## Density, formation energy and mean nearest-neighbour distance of crystals that contain silver: calculated values

For 12 crystals that contain silver I computed the density, formation energy and mean nearest-neighbour distance with PBEsol in VASP 6.6.1. The table gives the results.

```
crystal	density (g/cm³)	formation energy (eV/atom)	mean nearest-neighbour distance (Å)
ScAgSe2 (R3m)	5.6	-1.08	2.593
NaAgS (Cmcm)	4.4	-0.57	2.540
La4Al12CuAgAu2 (I4mm)	5.9	-0.57	2.629
Al3InAg4Se8 (C2)	5.3	-0.52	2.465
Ag4IBr3 (Pm-3m)	6.9	-0.36	2.880
Li2AgGe (F-43m)	5.5	-0.34	2.677
Ag2I3 (R-3c)	6.5	-0.30	2.911
Cu3AgBr4 (Pm-3m)	6.5	-0.20	2.697
InAg (R-3m)	9.2	0.01	2.927
InNi2Ag (P-6m2)	8.9	0.08	2.556
AgAu3Se2 (R-3m)	12.0	0.10	2.693
MnAg2N2 (P-3m1)	8.6	0.25	2.162
```

Most crystals with a higher formation energy also have a higher density. One exception is Al3InAg4Se8: its formation energy is higher than that of ScAgSe2 (−0.52 eV/atom against −1.08 eV/atom), yet its density is lower (5.3 g/cm³ against 5.6 g/cm³). AgAu3Se2 has the highest density in the table (12.0 g/cm³), and NaAgS has the lowest density (4.4 g/cm³).